Calculations with r2SCAN in VASP supply the band gap, mean nearest-neighbour distance and ionisation energy of 13 films with (11-20) faces that contain antimony, and these values make up the table below.

```
crystal	crystal structure	film	band gap (eV)	mean nearest-neighbour distance (Å)	ionisation energy (eV)
In2SbP(11-20)	P3m1	4.4 Å	1.874	2.567	5.46
AlGaSbAs(11-20)	P3m1	4.2 Å	1.868	2.449	5.57
Al3Ga2Sb4P(11-20)	R3m	4.2 Å	1.707	2.516	5.36
AlGa2Sb2As(11-20)	P3m1	4.2 Å	1.648	2.507	5.30
Al2GaSb3(11-20)	P3m1	4.3 Å	1.595	2.613	5.26
InSb(11-20)	wurtzite	9.4 Å	1.299	2.816	4.99
Al5SbAs3P(11-20)	R3m	8.1 Å	1.233	2.426	5.39
Al3Ga2Sb5(11-20)	R3m	8.7 Å	0.939	2.654	4.96
AlGa2Sb3(11-20)	P3m1	8.8 Å	0.908	2.649	4.86
ZnAlSbTe(11-20)	R3m	6.5 Å	0.845	2.621	5.31
AlIn2SbAs2(11-20)	P3m1	6.5 Å	0.639	2.590	5.19
In2SbAs(11-20)	R3m	6.7 Å	0.553	2.687	4.96
SbAs(11-20)	R3m	10.1 Å	0.248	2.616	4.82
```

The ionisation energy and the mean nearest-neighbour distance tend to move in opposite directions: where the ionisation energy is higher, the mean nearest-neighbour distance is mostly smaller. Consider, as a counterexample, InSb(11-20) and SbAs(11-20). The ionisation energy is 4.99 eV for InSb(11-20) and 4.82 eV for SbAs(11-20), whereas the mean nearest-neighbour distance is 2.816 Å and 2.616 Å, so the mean nearest-neighbour distance of InSb(11-20) is larger despite its higher ionisation energy. A further exception should be recorded. Of ZnAlSbTe(11-20) and AlIn2SbAs2(11-20), it is ZnAlSbTe(11-20) that has the higher ionisation energy (5.31 eV, compared with 5.19 eV for AlIn2SbAs2(11-20)). Nevertheless, its mean nearest-neighbour distance is larger, with 2.621 Å for ZnAlSbTe(11-20) and 2.590 Å for AlIn2SbAs2(11-20). The mean nearest-neighbour distance is largest for InSb(11-20), which reaches 2.816 Å, and smallest for Al5SbAs3P(11-20), which has 2.426 Å.